This table lists the transverse speed of sound, Young's modulus, longitudinal speed of sound and Poisson's ratio of 10 crystals of space group C2/m. All values were calculated with MACE-MPA-0 in MACE.

```
crystal	transverse speed of sound (km/s)	Young's modulus (GPa)	longitudinal speed of sound (km/s)	Poisson's ratio
NbCo4Mo	2.668	177	5.539	0.35
Fe2Co5	2.509	144	5.189	0.35
KHgSe	1.199	21	2.460	0.34
PdPt3Si8	2.767	160	5.610	0.34
SrEuGa8	1.812	53	3.363	0.30
Zr2HfN3	3.758	336	6.841	0.28
Co3Pd	3.109	238	5.633	0.28
ZrTiCo4Si4	3.978	247	7.206	0.28
Sr4TiSnO8	3.389	154	6.124	0.28
TaNbC2	4.272	505	7.564	0.27
```

Of the crystals listed, TaNbC2 has the highest Young's modulus (505 GPa) and KHgSe the lowest (21 GPa). As a rule, the Young's modulus is higher where the transverse speed of sound is higher. This is a tendency, not a strict law. Compare Sr4TiSnO8 with NbCo4Mo. Although Sr4TiSnO8 has the higher transverse speed of sound (3.389 km/s, against 2.668 km/s), its Young's modulus of 154 GPa is lower than the 177 GPa of NbCo4Mo.